Crystals that contain oxygen and their volume per atom, formation energy, minimum direct gap and effective electron mass

Below you'll find 18 crystals that contain oxygen with their volume per atom, formation energy, minimum direct gap and effective electron mass. These are calculated values. The method was PW91, run in SIESTA.

\begin{tabular}{lrrrrr}
\hline
crystal & structure & volume per atom (Å³) & formation energy (eV/atom) & minimum direct gap (eV) & electron mass (mₑ) \\
\hline
ScAlO3 & R3c & 10.05 & -3.33 & 4.789 & 3.4 \\
Sr2ZrHfO6 & I4/m & 14.11 & -3.48 & 3.808 & 0.7 \\
ScZnAlO4 & R3m & 11.12 & -2.95 & 3.312 & 0.4 \\
LaScO3 & I4/mcm & 13.36 & -3.71 & 3.307 & 0.8 \\
LuNbO4 & P2\_1 & 11.95 & -3.25 & 2.781 & 2.0 \\
MgZrAl2O6 & P4/mmm & 9.78 & -2.90 & 2.623 & 0.7 \\
ZrAl2PbO6 & P4/mmm & 10.49 & -2.71 & 2.599 & 0.7 \\
ScInO3 & R3c & 12.67 & -2.61 & 2.535 & 0.4 \\
Na2TaNbO6 & R3 & 12.27 & -2.70 & 2.469 & 0.6 \\
AlInO3 & R3c & 10.56 & -2.27 & 2.183 & 0.3 \\
AlInO3 & R3m & 11.38 & -2.29 & 2.113 & 0.2 \\
Sr2HfPbO6 & I4/m & 14.74 & -2.61 & 1.776 & 0.4 \\
ScIn3O6 & Cm & 13.53 & -2.03 & 1.503 & 0.2 \\
ScInCu2O4 & P2/m & 13.77 & -1.77 & 1.255 & 0.6 \\
ScAgPt3O8 & R3m & 12.87 & -1.06 & 1.113 & 1.4 \\
AlAgPt3O8 & R3m & 12.22 & -0.82 & 1.019 & 1.1 \\
ZnAlTlO4 & R3m & 12.32 & -1.83 & 0.930 & 0.2 \\
InAgPt3O8 & R3m & 13.31 & -0.68 & 0.530 & 0.5 \\
\hline
\end{tabular}

The minimum direct gap ranges from 0.530 eV for InAgPt3O8 to 4.789 eV for ScAlO3. Minimum direct gap and formation energy mostly move in opposite directions. Where the minimum direct gap is larger, the formation energy is usually lower. Against this, ScAlO3 has a larger minimum direct gap than LaScO3 (4.789 eV against 3.307 eV). Its formation energy, -3.33 eV/atom, is higher than that of LaScO3, -3.71 eV/atom. Whether every crystal here can be made is a separate question. These calculations do not answer it, and some of the crystals exist only on paper.